### Calculated birefringence, elastic constant C13, band gap and refractive index of crystals that contain rubidium

Listed here are 9 crystals that contain rubidium together with their birefringence, elastic constant C13, band gap and refractive index, as calculated in the unnamed code at the PBEsol level.

| crystal | structure | birefringence, extraordinary less ordinary index | C13 (GPa) | band gap (eV) | long-wavelength refractive index |
|---|---|---|---|---|---|
| RbPF6 | R-3 | 0.0148 | 6.9 | 7.260 | 1.4 |
| RbInS2 | I4/mcm | 0.3067 | 8.1 | 2.152 | 2.2 |
| Rb2IBrO6 | R3m | -0.1441 | 12.4 | 3.153 | 1.8 |
| ThRb2F6 | P-62m | 0.0349 | 21.6 | 6.449 | 1.6 |
| Rb2KNb3O9 | P3m1 | -0.1136 | 51.2 | 2.342 | 2.3 |
| RbKNb2O6 | R3m | -0.1080 | 55.8 | 2.298 | 2.3 |
| Rb2KTaNb2O9 | P3m1 | -0.0827 | 59.5 | 2.240 | 2.3 |
| Rb2KTa2NbO9 | P3m1 | -0.0502 | 71.0 | 2.190 | 2.3 |
| Rb2KTa3O9 | P3m1 | -0.0162 | 84.6 | 2.186 | 2.3 |

The elastic constant C13 is highest for Rb2KTa3O9, at 84.6 GPa, and lowest for RbPF6, at 6.9 GPa. As a rule, though not always, a higher refractive index comes with a higher elastic constant C13. The tendency does not hold for RbInS2 and ThRb2F6. Although RbInS2 has a higher refractive index (2.2, against 1.6 for ThRb2F6), its elastic constant C13 of 8.1 GPa is lower than the 21.6 GPa of ThRb2F6. Crystals that contain potassium, of which there are 5, have a mean elastic constant C13 of 64.4 GPa. The rest average 12.2 GPa.

The band gaps here come from PBEsol, which usually underestimates them compared with measurement.